# Calculated ionisation energy and band gap of films that contain indium

Below are 14 films that contain indium with their ionisation energy and band gap. The values come from r2SCAN calculations run in VASP. The structures were relaxed with a different method, PBE, before these calculations.

\begin{tabular}{lrrrr}
\hline
crystal & crystal structure & film & ionisation energy (eV) & band gap (eV) \\
\hline
InAgS2(110) & I-42d & 8.4 Å & 6.1 & 1.5 \\
LiInTe2(110) & I-42d & 9.2 Å & 5.9 & 2.0 \\
AlInP2(11-20) & R3m & 10.1 Å & 5.7 & 1.4 \\
AgInTe2(110) & I-42d & 4.6 Å & 5.6 & 1.8 \\
AlIn4As3P2(11-20) & R3m & 4.2 Å & 5.6 & 2.1 \\
Ga2In3P5(100) & I-4m2 & 4.1 Å & 5.5 & 1.7 \\
GaInTe2(11-20) & R-3m & 4.3 Å & 5.5 & 0.8 \\
Ga3In2P5(010) & Cm & 6.0 Å & 5.5 & 0.8 \\
InN(11-20) & wurtzite & 7.2 Å & 5.5 & 0.7 \\
In2AsP(11-20) & R3m & 6.4 Å & 5.3 & 0.9 \\
In5As4P(100) & I-4m2 & 8.7 Å & 5.2 & 1.1 \\
InAs(110) & zinc blende & 17.5 Å & 5.1 & 0.6 \\
Sc3In2N5(110) & I4/mmm & 6.9 Å & 4.2 & 0.9 \\
Sc2InN3(10-10) & P-3m1 & 11.3 Å & 3.8 & 0.5 \\
\hline
\end{tabular}

- The ionisation energy mostly follows the band gap. A larger band gap usually comes with a higher ionisation energy.
- Not every crystal fits. AlIn4As3P2(11-20) has the larger band gap (2.1 eV, against 1.5 eV for InAgS2(110)) but the lower ionisation energy (5.6 eV, against 6.1 eV).
- The 3 crystals that contain nitrogen have a mean ionisation energy of 4.5 eV. For the others, the mean is 5.5 eV.